Calculated density of states near the Fermi level and volume per atom of crystals that contain silicon

Calculated values of density of states near the Fermi level and volume per atom for 9 crystals that contain silicon are collected in the table. All calculations used r2SCAN+SOC and were run in the unnamed plane-wave code.

```
crystal	DOS within 0.2 eV of the Fermi level (states/eV per atom)	volume per atom (Å³)
Si2SnC5 (P3m1)	0.1	10.953
TiV2Si6 (C222)	0.3	12.960
AuSi (NiAs type)	0.4	17.749
TaSiC2 (P-6m2)	0.4	11.783
WMoSiC (Pmm2)	0.4	12.869
HfTi2MoSi4 (Pm)	0.5	15.047
ZrTaSi (Fmmm)	0.5	17.378
ThSi (Pnma)	0.6	24.324
ThSi2 (fluorite)	0.7	26.304
```

At the top of the density of states near the Fermi level scale stands ThSi2 with 0.7 states/eV per atom, at the bottom Si2SnC5 with 0.1 states/eV per atom. Ordered by density of states near the Fermi level, the crystals fall roughly into the same order of volume per atom.

TaSiC2 is an exception: its density of states near the Fermi level is higher than that of TiV2Si6 (0.4 states/eV per atom against 0.3 states/eV per atom), yet its volume per atom is smaller (11.783 Å³ against 12.960 Å³). Of the crystals listed, 3 contain carbon. Their density of states near the Fermi level averages 0.3 states/eV per atom, that of the others 0.5 states/eV per atom.